Below are minimum optical phonon frequency, maximum zone-centre phonon frequency without LO shift, volume per atom and formation energy of 16 crystals of space group P-3m1. All values were calculated in MACE 0.3.16 with MACE-MPA-0.

| crystal | min. optical phonon at Γ (cm⁻¹) | max. phonon at Γ, no LO shift (cm⁻¹) | volume per atom (Å³) | formation energy (eV/atom) |
|---|---|---|---|---|
| InTl2AgCl6 | −47.1 | 253 | 31.31 | −1.061 |
| Ba3Ta2SnO9 | −100.6 | 754 | 16.08 | −2.845 |
| SrCa3Nb2O9 | −232.5 | 853 | 15.76 | −2.885 |
| Al3Rh2 | 160.8 | 321 | 15.72 | −0.852 |
| Ba3Zr2HfO9 | 82.4 | 744 | 15.24 | −3.429 |
| CrW2 | 60.6 | 178 | 15.07 | 0.432 |
| CuMo2 | −54.7 | 216 | 14.92 | 0.368 |
| Ca3Zr2HfO9 | −198.0 | 857 | 14.36 | −3.292 |
| AgAuO2 | −192.8 | 337 | 13.80 | 0.041 |
| AlGaIn2O4 | 43.0 | 585 | 12.97 | −1.855 |
| Mg2SnO4 | −63.0 | 673 | 12.52 | −2.214 |
| ScGa2InO6 | 94.0 | 636 | 11.68 | −2.356 |
| Mg2HgO3 | 27.5 | 512 | 11.32 | −1.905 |
| AlGa2InO6 | 96.5 | 654 | 11.02 | −2.122 |
| ZrHfVN3 | 73.4 | 460 | 10.88 | −1.497 |
| Ti2MoCN2 | −179.9 | 644 | 9.99 | −1.097 |

The volume per atom ranges from 9.99 Å³ for Ti2MoCN2 to 31.31 Å³ for InTl2AgCl6. These entries show no clear dependence of the volume per atom on the minimum optical phonon frequency. The table gives imaginary frequencies as negative values. Any such value means that the structure is not stable in this form.